## Point defects in crystals that contain tellurium and their calculated defect formation energy and outward shift of the neighbours

We computed the defect formation energy and outward shift of the neighbours of 7 point defects in crystals that contain tellurium with r2SCAN+D3(BJ) in the unnamed plane-wave code. The values are listed below.

```
crystal,crystal structure,defect,defect formation energy (eV),mean outward shift of neighbours (Å)
Bi4Te3Se3,R3m,"Te vacancy (site 1 of 3), cell of 29 atoms",1.8,-0.204
Bi3SbTe6,Pm,"Te vacancy (site 2 of 6), cell of 29 atoms",2.0,-0.116
Mo4TeSe4S3,Pm,"Se vacancy (site 1 of 4), cell of 23 atoms",2.9,-0.042
W3MoTe4S4,Pm,"S vacancy (site 4 of 4), cell of 23 atoms",3.6,-0.009
Zr3PtTe4S4,Pm,"Pt-on-Zr antisite (site 1 of 3), cell of 24 atoms",3.7,0.031
Pt5Te2Se8,P3m1,"Pt vacancy (site 1 of 5), cell of 44 atoms",3.0,0.097
Hf2TeSe2S,P3m1,"Hf vacancy (next to 3 Se and 3 Te), cell of 23 atoms",5.1,0.105
```

In most cases, a higher defect formation energy goes together with a larger outward shift of the neighbours. A comparison of the S vacancy in W3MoTe4S4 with the Pt vacancy in Pt5Te2Se8 runs against this tendency: the S vacancy in W3MoTe4S4 has a higher defect formation energy (3.6 eV against 3.0 eV), and yet its outward shift of the neighbours, -0.009 Å, is smaller than the 0.097 Å of the Pt vacancy in Pt5Te2Se8. Averaged over the 4 crystals that contain sulfur, the outward shift of the neighbours is 0.021 Å. For the others, the mean is -0.074 Å. At the two ends of the range in outward shift of the neighbours are the Hf vacancy in Hf2TeSe2S, with 0.105 Å, and the Te vacancy in Bi4Te3Se3, with -0.204 Å. Defect energies are for neutral defects, with atoms exchanged with the pure elements.